## Calculated formation energy, maximum zone-centre phonon frequency without LO shift, minimum optical phonon frequency and Poisson's ratio for crystals that contain tellurium

The following data cover 9 crystals that contain tellurium. For each, the table gives the formation energy, maximum zone-centre phonon frequency without LO shift, minimum optical phonon frequency and Poisson's ratio, calculated with PET-OMat-S+D3(BJ) in UPET.

```
crystal,formation energy (eV/atom),"max. phonon at Γ, no LO shift (cm⁻¹)",min. optical phonon at Γ (cm⁻¹),Poisson's ratio
Sb6Te7Se2 (C2/m),-0.1528,167,52,0.262
Hg6TeS5 (C2),-0.1662,269,13,0.385
Cd8Te7Se (Pmm2),-0.3733,172,20,0.367
In4TeSeS2 (P3m1),-0.4652,259,13,0.277
ScSb3Te2Se4 (R3m),-0.5137,255,22,0.269
ScSbTe2S (R3m),-0.6980,262,54,0.244
W2TeS3 (Imm2),-0.7151,419,21,0.229
Mg4Te3S (Cm),-0.9501,316,35,0.363
Mg6Te2Se3S (P3m1),-1.1051,381,20,0.378
```

Broadly, the maximum zone-centre phonon frequency without LO shift moves against the formation energy: a higher formation energy mostly goes with a lower maximum zone-centre phonon frequency without LO shift. One exception is Hg6TeS5. Its formation energy is higher than that of ScSb3Te2Se4 (−0.1662 eV/atom against −0.5137 eV/atom), yet its maximum zone-centre phonon frequency without LO shift is higher (269 cm⁻¹ against 255 cm⁻¹). The 6 crystals that contain sulfur have a mean formation energy of −0.6833 eV/atom. For the others the mean is −0.3466 eV/atom. Among these crystals the formation energy is highest for Sb6Te7Se2 and lowest for Mg6Te2Se3S, with values of −0.1528 eV/atom and −1.1051 eV/atom.